**Net spin moment per atom, volume per atom and density of crystals of space group C2/m**

Calculated values only: net spin moment per atom, volume per atom and density of 13 crystals of space group C2/m, obtained with VASP at the PBEsol level. Mean atomic masses come from the formulas, not from the calculations.

```json
[
  {"crystal": "MnCuB8", "mean atomic mass (u)": 20.5, "net moment per atom (μB)": 0.05, "volume per atom (Å³)": 7.7, "density (g/cm³)": 4.42},
  {"crystal": "MnZn13", "mean atomic mass (u)": 64.6, "net moment per atom (μB)": 0.10, "volume per atom (Å³)": 14.0, "density (g/cm³)": 7.66},
  {"crystal": "CrP4H12ICl2", "mean atomic mass (u)": 19.3, "net moment per atom (μB)": 0.15, "volume per atom (Å³)": 17.7, "density (g/cm³)": 1.80},
  {"crystal": "HfTi2MoO8", "mean atomic mass (u)": 41.5, "net moment per atom (μB)": 0.16, "volume per atom (Å³)": 11.1, "density (g/cm³)": 6.24},
  {"crystal": "KCr3O8", "mean atomic mass (u)": 26.9, "net moment per atom (μB)": 0.25, "volume per atom (Å³)": 14.8, "density (g/cm³)": 3.03},
  {"crystal": "ZrV3O8", "mean atomic mass (u)": 31.0, "net moment per atom (μB)": 0.25, "volume per atom (Å³)": 10.4, "density (g/cm³)": 4.95},
  {"crystal": "Li2FeO3", "mean atomic mass (u)": 19.6, "net moment per atom (μB)": 0.33, "volume per atom (Å³)": 8.0, "density (g/cm³)": 4.09},
  {"crystal": "Fe2As2O7", "mean atomic mass (u)": 34.0, "net moment per atom (μB)": 0.73, "volume per atom (Å³)": 12.0, "density (g/cm³)": 4.69},
  {"crystal": "CsCrF3", "mean atomic mass (u)": 48.4, "net moment per atom (μB)": 0.80, "volume per atom (Å³)": 19.4, "density (g/cm³)": 4.14},
  {"crystal": "FeNi3", "mean atomic mass (u)": 58.0, "net moment per atom (μB)": 1.11, "volume per atom (Å³)": 10.6, "density (g/cm³)": 9.10},
  {"crystal": "FeCo2Pd2", "mean atomic mass (u)": 77.3, "net moment per atom (μB)": 1.39, "volume per atom (Å³)": 12.4, "density (g/cm³)": 10.32},
  {"crystal": "Mn2PdPt", "mean atomic mass (u)": 102.8, "net moment per atom (μB)": 2.05, "volume per atom (Å³)": 14.4, "density (g/cm³)": 11.83},
  {"crystal": "Fe3Pd", "mean atomic mass (u)": 68.5, "net moment per atom (μB)": 2.07, "volume per atom (Å³)": 12.3, "density (g/cm³)": 9.22}
]
```

The volume per atom ranges from 7.7 Å³ for MnCuB8 to 19.4 Å³ for CsCrF3. Plotted against each other, mean atomic mass and volume per atom show no clear pattern for these crystals. Splitting the table, the 3 crystals that contain chromium give a mean volume per atom of 17.3 Å³, and the remaining ones 11.3 Å³.